For 8 crystals with the zinc-blende structure, the density, lattice parameter a and minimum direct gap were calculated with PBE+U, using VASP 6.6.1. The results are given in the following table.

| crystal | density (g/cm³) | a (Å) | minimum direct gap (eV) |
|---|---|---|---|
| PbSe | 5.8 | 6.89 | 1.2 |
| CdSe | 5.3 | 6.20 | 0.5 |
| ZnTe | 5.5 | 6.16 | 1.3 |
| CuI | 5.5 | 6.13 | 2.1 |
| MgSe | 3.2 | 5.99 | 2.5 |
| CuBr | 5.0 | 5.76 | 1.8 |
| ZnSe | 5.2 | 5.70 | 1.5 |
| CuCl | 4.0 | 5.46 | 2.1 |

The lattice parameter a ranges from 5.46 Å for CuCl to 6.89 Å for PbSe. A larger lattice parameter a mostly goes together with a higher density in this table. Against the tendency, MgSe shows a larger lattice parameter a than ZnSe (5.99 Å against 5.70 Å) together with a lower density (3.2 g/cm³ against 5.2 g/cm³). The lattice parameter a grows at each step of the series CuCl 5.46 Å, CuBr 5.76 Å, CuI 6.13 Å, in which one element descends its group.